Notes on crystals that contain silver: Young's modulus and transverse speed of sound

The following 13 crystals that contain silver were calculated with PBEsol. The program was VASP. The table shows their Young's modulus and transverse speed of sound. The mean atomic mass in the table was not computed. It is fixed by the chemical formula. These calculations cannot tell us whether every crystal listed can be made. Some are known only on paper.

| crystal | structure | Young's modulus (GPa) | mean atomic mass (u) | transverse speed of sound (km/s) |
|---|---|---|---|---|
| NaTa2AgO6 | Amm2 | 254 | 58.9 | 3.5 |
| Mg2NiAgSb2 | P-4m2 | 99 | 76.4 | 2.5 |
| LiAlAg2 | Heusler | 98 | 62.4 | 2.3 |
| Y2GaAg | P4/mmm | 89 | 88.9 | 2.3 |
| YAgTeS | Pmm2 | 74 | 89.1 | 2.2 |
| GaInAg2S4 | I-42m | 52 | 66.1 | 2.0 |
| Cu2AgPt | Pmm2 | 122 | 107.5 | 1.8 |
| Mg4Ag3AuSb4 | P-43m | 60 | 92.1 | 1.8 |
| Cs2AgBiCl6 | Fm-3m | 27 | 79.5 | 1.5 |
| HfBeAg2S4 | I-42m | 32 | 66.4 | 1.4 |
| LiAgCl2 | R3m | 13 | 46.4 | 1.2 |
| RbAg2I3 | Cmcm | 15 | 113.7 | 1.1 |
| NaAgAu2O2 | Cmme | 11 | 92.8 | 0.6 |

Among these crystals, the transverse speed of sound of NaTa2AgO6 is highest, namely 3.5 km/s. That of NaAgAu2O2 is lowest, namely 0.6 km/s. The transverse speed of sound and the Young's modulus tend to rise together. Where the transverse speed of sound is higher, the Young's modulus is mostly higher too. Y2GaAg is an exception. Its transverse speed of sound is higher than that of Cu2AgPt (2.3 km/s against 1.8 km/s). Yet its Young's modulus, 89 GPa, is lower than that of Cu2AgPt, 122 GPa.